Calculated mean nearest-neighbour distance, elastic constant C11 and density of crystals that contain sulfur

The values in the table are the mean nearest-neighbour distance, elastic constant C11 and density of 11 crystals that contain sulfur, each calculated with PBEsol in Quantum ESPRESSO 7.5.

| crystal | structure | mean nearest-neighbour distance (Å) | C11 (GPa) | density (g/cm³) |
|---|---|---|---|---|
| CuInS2 | R-3m | 2.2318 | 79.13 | 4.507 |
| Sr3SeS2 | P-3m1 | 3.0102 | 91.53 | 4.072 |
| WTeS | F-43m | 2.5164 | 76.70 | 8.700 |
| BPS4 | I-4 | 1.9468 | 77.95 | 2.538 |
| BaSO4 | F-43m | 1.7392 | 73.58 | 4.071 |
| Y4AsPS3 | P-6m2 | 2.7067 | 121.57 | 4.276 |
| GeS | R3m | 2.5573 | 126.62 | 4.505 |
| Zn3HgSeS3 | P3m1 | 2.3622 | 101.03 | 5.545 |
| NaLiS | P4/nmm | 2.5630 | 78.96 | 1.989 |
| InAuS2 | R-3m | 2.3553 | 74.61 | 6.657 |
| CaCrS4 | I4_1/amd | 2.1932 | 64.48 | 2.576 |

At one end of the range was GeS, with an elastic constant C11 of 126.62 GPa. At the other was CaCrS4, with 64.48 GPa. Broadly, the crystals with the larger mean nearest-neighbour distances were also those with the higher elastic constants C11. The tendency did not hold for Sr3SeS2 and GeS. Although Sr3SeS2 had the larger mean nearest-neighbour distance, 3.0102 Å against 2.5573 Å, its elastic constant C11 was lower (91.53 GPa against 126.62 GPa).